Using HSE06 within VASP, we calculated the electron affinity, ionisation energy and band gap of 9 sheets that contain hafnium. The results are collected in the table. All calculations were performed on structures previously relaxed at the PBE+D3(BJ) level.

```
crystal             form  electron affinity (eV)  ionisation energy (eV)  band gap (eV)
Hf3SeS5     single layer                    4.86                     6.7          1.875
ZrHfS4      single layer                    5.03                     6.9          1.906
LiHf2CuSe5      2 layers                    4.08                     5.2          1.087
HfSe2       single layer                    4.79                     6.0          1.205
ZrHf3Se8        2 layers                    4.91                     5.9          1.038
HfTiN2Cl2       2 layers                    4.80                     7.0          2.189
ZrHf2Se6        2 layers                    4.94                     5.9          1.002
Hf2SeS3     single layer                    4.91                     6.5          1.593
Hf2TiSnS8       2 layers                    5.66                     6.9          1.208
```

The band gap ranges from 1.002 eV for ZrHf2Se6 to 2.189 eV for HfTiN2Cl2. The ionisation energy generally follows the band gap, being higher in crystals whose band gap is larger. This tendency is not without exceptions. Although Hf3SeS5 has the larger band gap (1.875 eV against 1.208 eV for Hf2TiSnS8), its ionisation energy of 6.7 eV is lower than that of Hf2TiSnS8, 6.9 eV. For the 6 entries that contain selenium, the mean band gap amounts to 1.300 eV, as against 1.768 eV for the rest.